For 10 sheets that contain bismuth, electron affinity, band gap and ionisation energy were calculated with r2SCAN+D3(BJ) in VASP 6.6.1 and are tabulated below. Relaxation of the structures was done earlier with PBE+D3(BJ).

```
crystal           form  electron affinity (eV)  band gap (eV)  ionisation energy (eV)
LiBiCl4       2 layers                    4.48            3.3                    7.75
BiSbBr6       2 layers                    4.18            2.7                    6.91
BiSbI6        2 layers                    3.87            2.5                    6.35
Bi2TeSe2  single layer                    4.63            1.5                    6.16
Bi4Se3S3  single layer                    5.07            1.3                    6.37
Bi2S2O    single layer                    3.96            1.2                    5.13
InBiSe3   single layer                    5.10            0.9                    5.96
LaBiS2O       2 layers                    4.44            0.8                    5.29
Bi2Se3        3 layers                    5.06            0.6                    5.67
Bi2Te2Se      3 layers                    4.56            0.5                    5.10
```

Where the band gap is larger, the ionisation energy is usually higher too. This does not hold for Bi2S2O and Bi2Se3. Although Bi2S2O has the larger band gap (1.2 eV against 0.6 eV), its ionisation energy of 5.13 eV is lower than the 5.67 eV of Bi2Se3. Crystals that contain selenium (5 in all) average 1.0 eV in band gap, against 2.1 eV for the remaining ones. With 3.3 eV, LiBiCl4 tops the table in band gap. At the bottom is Bi2Te2Se, with 0.5 eV.